The table below lists the maximum gap near the Fermi level and defect formation energy of 14 point defects in crystals that contain molybdenum. All values were calculated with r2SCAN+D3(BJ) in GPAW 26.7.0.

| crystal | crystal structure | defect | max. gap near the Fermi level (eV) | defect formation energy (eV) |
|---|---|---|---|---|
| WMoS4 | P-6m2 | O interstitial, cell of 25 atoms | 0.79 | 1.8 |
| Mo4TeSe4S3 | Pm | Te-on-Se antisite (site 1 of 4), cell of 24 atoms | 0.69 | 0.9 |
| WMo3S8 | Pmm2 | W-on-Mo antisite (site 2 of 3), cell of 24 atoms | 0.96 | 0.2 |
| W2MoTeS5 | Cm | S vacancy (site 2 of 5), cell of 26 atoms | 0.48 | 3.4 |
| TaReMo2S8 | Pmm2 | Ta-on-Mo antisite (site 2 of 2), cell of 24 atoms | 0.47 | -0.6 |
| WMo3Se2S6 | Cm | S vacancy (site 2 of 6), cell of 23 atoms | 0.33 | 3.6 |
| Mo4Se3S5 | Cm | Se-on-Mo antisite (site 1 of 4), cell of 24 atoms | 0.43 | 6.2 |
| Mo2Se3S | P-6m2 | Se vacancy (site 2 of 3), cell of 35 atoms | 0.23 | 3.0 |
| Mo4TeSeS6 | Cm | Se-on-S antisite (site 4 of 6), cell of 24 atoms | 0.65 | 0.4 |
| Mo4Se5S3 | Cm | Se-on-Mo antisite (site 4 of 4), cell of 24 atoms | 0.48 | 5.9 |
| Mo2SeS3 | Pmm2 | S vacancy (site 2 of 3), cell of 23 atoms | 0.30 | 3.3 |
| MoSeS | P-3m1 | Se-on-Mo antisite, cell of 24 atoms | 0.42 | 6.0 |
| Mo2TeSe2S | P3m1 | F interstitial, cell of 25 atoms | 0.29 | -0.3 |
| W3MoS8 | P-6m2 | S vacancy (site 2 of 4), cell of 47 atoms | 0.52 | 3.6 |

If the defect formation energy and the maximum gap near the Fermi level of the crystals are compared, no clear pattern is found. The maximum gap near the Fermi level ranges from 0.23 eV for the Se vacancy in Mo2Se3S to 0.96 eV for the W-on-Mo antisite in WMo3S8.

Here the defects carry no charge. Atoms are taken from or given to the pure elements when the energies are calculated.